# Density and mean nearest-neighbour distance: values for crystals of space group P3m1

Calculations with MACE-MPA-0 in MACE supplied the density and mean nearest-neighbour distance shown below for 19 crystals of space group P3m1. Unlike the other columns, the mean atomic mass comes from the formula rather than from the calculations.

```
crystal,density (g/cm³),mean atomic mass (u),mean nearest-neighbour distance (Å)
CdPbTe2,5.616,143.70,2.9597
Al3Pt4Ir,14.649,131.69,2.5498
In2AgAuPd2,11.472,124.55,2.8231
TaWMoP3,10.499,92.28,2.4461
Co8RhIr,10.703,76.66,2.5032
Hf3Ti3C4,8.653,72.71,2.1743
Zn5PbSe3S3,4.964,72.27,2.4471
Co5Pd3SiGe3,9.063,71.66,2.4223
ZrNbN,7.428,66.05,2.2166
Si2Ge3Sn,4.516,65.46,2.4491
CoCu,8.901,61.24,2.4752
Si3Ge2PbC2,5.739,57.59,2.2133
Al8Sb3As3P2,3.624,54.24,2.4902
HfSi2GeS8,1.805,46.98,2.1706
TiAlNi,5.258,44.51,2.5499
Mg3Zn5SeS7,3.351,43.95,2.3917
ZrNbSiO6,5.650,34.25,1.9882
MgCo2O3,4.266,31.69,1.9964
YAl2N3,3.896,30.82,1.9683
```

In this table the highest density belongs to Al3Pt4Ir (14.649 g/cm³) and the lowest to HfSi2GeS8 (1.805 g/cm³). As a rule, though not without exceptions, the crystals whose density is higher also have the higher mean atomic mass. The tendency does not hold for Co5Pd3SiGe3 and CdPbTe2. With a density of 9.063 g/cm³, Co5Pd3SiGe3 exceeds CdPbTe2 (5.616 g/cm³), while its mean atomic mass of 71.66 u is lower than the 143.70 u of CdPbTe2. Although the atoms of CdPbTe2 are heavier, it is the less dense of the two because they take up more room, with a volume per atom of 42.49 Å³ against 13.13 Å³ for Co5Pd3SiGe3. Density is mean atomic mass divided by volume per atom, so this accounts for the difference. A mean density of 3.373 g/cm³ is found for the 3 crystals that contain sulfur, and one of 7.496 g/cm³ for the remainder. The densities of CdPbTe2 and ZrNbSiO6, 5.616 g/cm³ and 5.650 g/cm³, are nearly equal, whereas their mean atomic masses, 143.70 u and 34.25 u, are distinctly apart.